### Young's modulus, Poisson's ratio and volume per atom across a set of crystals that contain titanium

The table lists the Young's modulus, Poisson's ratio and volume per atom of 12 crystals that contain titanium, all calculated with PBEsol in VASP.

\begin{tabular}{lrrr}
\hline
crystal & Young's modulus (GPa) & Poisson's ratio & volume per atom (Å³) \\
\hline
TiNb (CsCl type) & 23.3 & 0.473 & 16.697 \\
TiNbRu2 (Heusler) & 199.8 & 0.365 & 14.799 \\
K2Li2HfTiN4 (I-42m) & 67.1 & 0.332 & 15.991 \\
TiAlCoPt (Pmmm) & 212.1 & 0.324 & 13.593 \\
TiAl2Ir (I-4m2) & 188.7 & 0.321 & 14.532 \\
TiCuMo (P4/nmm) & 222.0 & 0.302 & 14.206 \\
Ti4Fe3Re (Im-3m) & 271.2 & 0.291 & 13.053 \\
TiGaFeCo (F-43m) & 312.7 & 0.258 & 11.758 \\
TiGaN2 (P4/mmm) & 350.1 & 0.256 & 9.577 \\
TiS2 (Fd-3m) & 78.6 & 0.253 & 18.500 \\
Sr3HfTi2O9 (P-3m1) & 273.0 & 0.247 & 12.438 \\
Ba2ZrTiO6 (P4/mmm) & 264.1 & 0.242 & 13.661 \\
\hline
\end{tabular}

Among these crystals, TiGaN2 has the highest Young's modulus, at 350.1 GPa, while TiNb has the lowest, at 23.3 GPa. Where the Young's modulus is higher, the volume per atom is usually smaller. Compare TiNbRu2 and TiAl2Ir. Although the Young's modulus of TiNbRu2 is higher (199.8 GPa against 188.7 GPa), its volume per atom (14.799 Å³) is larger than the 14.532 Å³ of TiAl2Ir.

Some of these crystals exist only on paper, and calculations like these do not tell whether all of them can be made.